### Bulk modulus, lattice parameter a, shear modulus and elastic constant C11 of crystals of space group P-4m2

For each of 7 crystals of space group P-4m2, the bulk modulus, lattice parameter a, shear modulus and elastic constant C11 were calculated with revPBE, using SIESTA 5.4.2, and are entered in the table.

<table>
<tr><th>crystal</th><th>bulk modulus (GPa)</th><th>a (Å)</th><th>shear modulus (GPa)</th><th>C11 (GPa)</th></tr>
<tr><td>GaBP2</td><td>100.3</td><td>3.54</td><td>77.77</td><td>210.4</td></tr>
<tr><td>Al2PN</td><td>110.1</td><td>3.52</td><td>62.72</td><td>196.6</td></tr>
<tr><td>SiGe3</td><td>62.6</td><td>4.08</td><td>51.33</td><td>130.7</td></tr>
<tr><td>InBP2</td><td>86.5</td><td>3.63</td><td>53.88</td><td>162.5</td></tr>
<tr><td>Ge3C</td><td>81.3</td><td>3.69</td><td>57.25</td><td>145.9</td></tr>
<tr><td>ScInN2</td><td>121.9</td><td>3.57</td><td>43.64</td><td>204.8</td></tr>
<tr><td>InBN2</td><td>191.8</td><td>2.97</td><td>104.19</td><td>358.6</td></tr>
</table>

Of all entries, InBN2 shows the highest elastic constant C11 (358.6 GPa) and SiGe3 the lowest (130.7 GPa). On the whole, crystals with a higher elastic constant C11 have a smaller lattice parameter a, though not without exception. Compare GaBP2 with Al2PN: GaBP2 has the higher elastic constant C11 (210.4 GPa against 196.6 GPa) but the larger lattice parameter a (3.54 Å against 3.52 Å). The 3 crystals that contain nitrogen have a mean elastic constant C11 of 253.3 GPa, the others one of 162.4 GPa.